Each row is one of 9 films with (100) faces, and the columns give its mean nearest-neighbour distance and surface energy as calculated with PET-MAD-S 1.6 using UPET.

| crystal | crystal structure | film | mean nearest-neighbour distance (Å) | surface energy (J/m²) |
|---|---|---|---|---|
| TaTe4(100) | P4/mcc | 19.9 Å | 2.892 | 0.1 |
| Cs2NF(100) | Imm2 | 3.7 Å | 2.687 | 0.1 |
| RbLiSe(100) | P4/nmm | 20.5 Å | 2.860 | 0.4 |
| In5As4P(100) | I-4m2 | 6.4 Å | 2.605 | 0.7 |
| ZrPtSi2(100) | Pmn2_1 | 8.2 Å | 2.524 | 1.5 |
| Ti2SiSn(100) | Pmn2_1 | 7.6 Å | 2.609 | 1.5 |
| Co2NiSi6(100) | Immm | 7.6 Å | 2.284 | 1.7 |
| MoSiGe(100) | Cmmm | 7.0 Å | 2.567 | 1.8 |
| TiNbB2(100) | Pmn2_1 | 6.2 Å | 2.029 | 3.5 |

The mean nearest-neighbour distance ranges from 2.029 Å for TiNbB2(100) up to 2.892 Å for TaTe4(100). As a rule, the higher the surface energy, the smaller the mean nearest-neighbour distance, though not without exceptions. An exception is RbLiSe(100): its surface energy is higher than that of Cs2NF(100) (0.4 J/m² against 0.1 J/m²), yet its mean nearest-neighbour distance is larger (2.860 Å against 2.687 Å).